The values in the table below are the minimum direct gap and volume per atom of 8 crystals that contain oxygen, calculated with r2SCANh using the unnamed code.

| crystal | minimum direct gap (eV) | volume per atom (Å³) |
|---|---|---|
| InSb2BrO4 (P4/mmm) | 2.6 | 15.7 |
| InBi2BrO4 (P4/mmm) | 3.2 | 16.7 |
| Nb6PbO16 (Amm2) | 3.4 | 12.9 |
| BaNb6O16 (Amm2) | 3.7 | 13.1 |
| SrNb6O16 (Amm2) | 3.7 | 12.8 |
| ScGa2InO6 (Imm2) | 4.0 | 11.2 |
| MgWO4 (P2/c) | 4.8 | 10.8 |
| Sc2O3 (C2/m) | 5.5 | 12.0 |

The minimum direct gap and the volume per atom broadly run against each other here, so that a larger minimum direct gap usually comes with a smaller volume per atom. Not every pair fits, though. InBi2BrO4 has a minimum direct gap of 3.2 eV and InSb2BrO4 one of 2.6 eV, so InBi2BrO4 is the one with the larger minimum direct gap, and still its volume per atom of 16.7 Å³ is larger than the 15.7 Å³ of InSb2BrO4. The largest minimum direct gap belongs to Sc2O3 and the smallest minimum direct gap belongs to InSb2BrO4, with values of 5.5 eV and 2.6 eV. If you separate out the 3 crystals that contain indium, their mean minimum direct gap is 3.3 eV, against 4.2 eV for the remaining ones.

It is worth remembering that some of these crystals exist only on paper, and calculations of this kind don't show whether all of them can be made.